Take 8 crystals of space group P4/mmm. Their elastic constant C44 and density were worked out with MACE-MPA-0 in MACE, and that is what the table shows. The mean atomic mass isn't a result of the calculations. It follows directly from the formula.

```
crystal     C44 (GPa)  mean atomic mass (u)  density (g/cm³)
CsSnI2Cl         5.81                   108              4.0
CsCaI2Cl         7.07                    92              3.6
Cs2NaLaCl6       6.63                    64              3.0
TiNbCo6        135.65                    62              8.6
Sr2TaSnO6       55.36                    57              6.8
MnFe4CoNi2     129.40                    57              8.2
Ba2MnNiO6       74.31                    48              6.1
MoTeO6          63.66                    40              4.7
```

There is a tendency here: where the density is higher, the elastic constant C44 is usually higher too. Compare CsSnI2Cl with CsCaI2Cl. The density is higher for CsSnI2Cl (4.0 g/cm³ against 3.6 g/cm³), but the elastic constant C44 of CsSnI2Cl is lower (5.81 GPa against 7.07 GPa). The 3 crystals that contain chlorine have a mean elastic constant C44 of 6.50 GPa, while the others average 91.68 GPa.